Fermi velocity and Young's modulus in a set of crystals with the rock-salt structure

Here are 15 crystals with the rock-salt structure. The columns show Fermi velocity and Young's modulus. These are calculated values. The method is LDA, and the program is SIESTA 5.4.2.

```
crystal  mean Fermi velocity (×10⁵ m/s)  Young's modulus (GPa)
CuO                               4.956                  166.9
SiSn                             13.187                   70.2
NbC                               8.243                  559.9
HgTe                              8.532                   66.1
TiAs                              4.458                  177.5
HgSe                              6.635                   77.2
YSe                               8.859                   99.8
InAs                              8.563                   82.3
ZrGe                              4.803                  146.1
ZnTe                              6.611                   72.0
NbGe                              4.896                  171.7
GeSn                             13.619                   59.4
InSb                             10.025                   53.2
TiP                               5.382                  231.7
InSe                              8.741                   51.6
```

- There is an inverse trend here. Where the Fermi velocity is higher, the Young's modulus is mostly lower.
- NbC and ZrGe break this trend. NbC has the higher Fermi velocity of the two, 8.243 ×10⁵ m/s against 4.803 ×10⁵ m/s. Yet its Young's modulus is higher: 559.9 GPa against 146.1 GPa.
- The top value of the Young's modulus belongs to NbC: 559.9 GPa. The bottom value belongs to InSe: 51.6 GPa.